I computed the minimum direct gap and formation energy for 13 crystals of space group P6_3/mmc with PBEsol, using GPAW, and collect the results in the following table. Unlike the other columns, the mean atomic mass comes from the formula and not from any calculation.

```
crystal     mean atomic mass (u)  minimum direct gap (eV)  formation energy (eV/atom)
KLiS                        26.0                     2.82                     -1.2020
TiO2                        26.6                     3.32                     -2.9855
ScN                         29.5                     1.06                     -1.9371
CuScO2                      35.1                     2.34                     -2.4052
ScInO3                      41.6                     2.38                     -2.5642
Na3Sb                       47.7                     0.44                     -0.4276
Ba3Nb2PbO9                  63.3                     2.79                     -2.6901
RbInS2                      66.1                     1.97                     -0.9266
BaSnS3                      70.4                     0.41                     -1.0936
CuBr                        71.7                     0.37                     -0.2846
CsLaO2                      76.0                     2.89                     -2.6246
RbYTe2                     107.4                     2.02                     -1.3901
RbBiTe2                    137.4                     1.28                     -0.5884
```

The formation energy is highest for CuBr, with -0.2846 eV/atom, and lowest for TiO2, with -2.9855 eV/atom. In most cases, the crystal with the larger minimum direct gap has the lower formation energy. I note an exception in KLiS and CuScO2: KLiS has the larger minimum direct gap (2.82 eV, against 2.34 eV for CuScO2), while its formation energy of -1.2020 eV/atom is higher than the -2.4052 eV/atom of CuScO2. Of the crystals in the table, 5 contain oxygen. Their mean formation energy is -2.6539 eV/atom, against -0.9812 eV/atom for the remaining ones.